## Table of elastic constant C11 and longitudinal speed of sound for crystals of space group R-3m that contain fluorine

The elastic constant C11 and longitudinal speed of sound given here for 11 crystals of space group R-3m that contain fluorine are calculated values, obtained with SevenNet-l3i5 in SevenNet.

<table>
<tr><th>crystal</th><th>C11 (GPa)</th><th>longitudinal speed of sound (km/s)</th></tr>
<tr><td>YAgF4</td><td>123.26</td><td>4.4</td></tr>
<tr><td>CsBiF4</td><td>66.34</td><td>3.4</td></tr>
<tr><td>AgHF2</td><td>46.13</td><td>3.4</td></tr>
<tr><td>SrSnF4</td><td>104.11</td><td>4.7</td></tr>
<tr><td>LuTeF</td><td>94.35</td><td>3.4</td></tr>
<tr><td>CaPbF4</td><td>98.58</td><td>4.4</td></tr>
<tr><td>KBiF4</td><td>80.40</td><td>3.7</td></tr>
<tr><td>SrPbF4</td><td>102.45</td><td>4.2</td></tr>
<tr><td>KYF4</td><td>97.54</td><td>5.0</td></tr>
<tr><td>RbBiF4</td><td>73.30</td><td>3.5</td></tr>
<tr><td>BaPbF4</td><td>92.35</td><td>3.9</td></tr>
</table>

In most cases, the longitudinal speed of sound is higher where the elastic constant C11 is higher. The tendency is not followed by YAgF4 and KYF4. Although the elastic constant C11 of YAgF4 is higher (123.26 GPa against 97.54 GPa), its longitudinal speed of sound is lower than that of KYF4 (4.4 km/s against 5.0 km/s).

For the 3 crystals that contain bismuth, the mean elastic constant C11 amounts to 73.35 GPa. For all others it is 94.85 GPa. Among the crystals listed, YAgF4 has the highest elastic constant C11, at 123.26 GPa, and AgHF2 the lowest, at 46.13 GPa.